Results for point defects in crystals that contain hafnium: maximum gap near the Fermi level and maximum atomic spin moment

Listed below are the maximum gap near the Fermi level and maximum atomic spin moment of 11 point defects in crystals that contain hafnium, as calculated with PBEsol using SIESTA. The geometries were not relaxed in these calculations but had been optimized earlier with r2SCAN.

| crystal | crystal structure | defect | max. gap near the Fermi level (eV) | max. spin moment of an atom (μB) |
|---|---|---|---|---|
| Sr2HfSnO6 | I4/m | In-doped, cell of 40 atoms | 3.9 | 0.09 |
| ZrHfGe2O8 | I-4 | In-doped, cell of 24 atoms | 3.9 | 0.11 |
| La4Zr3HfO14 | R-3m | H-doped, cell of 44 atoms | 3.0 | 0.20 |
| Hf2N2O | C2/m | 8.33% C | 1.0 | 0.33 |
| HfSiO4 | I4_1/amd | Br-doped, cell of 36 atoms | 2.5 | 0.35 |
| HfPbO3 | R3c | Al-doped, cell of 30 atoms | 2.0 | 0.36 |
| HfWO5 | Cc | Ta-doped, cell of 28 atoms | 2.3 | 0.52 |
| HfSiSn2O8 | Immm | Sn vacancy, cell of 23 atoms | 1.4 | 0.54 |
| HfO2 | P2_1/c | 6.25% N | 3.2 | 0.55 |
| ZrHf3O8 | Amm2 | Hf vacancy (site 1 of 2), cell of 23 atoms | 2.9 | 0.70 |
| ZrHfO4 | I4_1/a | Zr vacancy, cell of 23 atoms | 3.4 | 0.73 |

For the crystals in the table, the maximum atomic spin moment gives no clear indication of the maximum gap near the Fermi level. Averaged over the 4 crystals that contain zirconium, the maximum gap near the Fermi level is 3.3 eV. For the other crystals, the average is 2.3 eV. For the Sn vacancy in HfSiSn2O8 and HfO2 with 6.25% N, nearly identical maximum atomic spin moments (0.54 μB vs 0.55 μB) are accompanied by distinctly different maximum gaps near the Fermi level (1.4 eV vs 3.2 eV).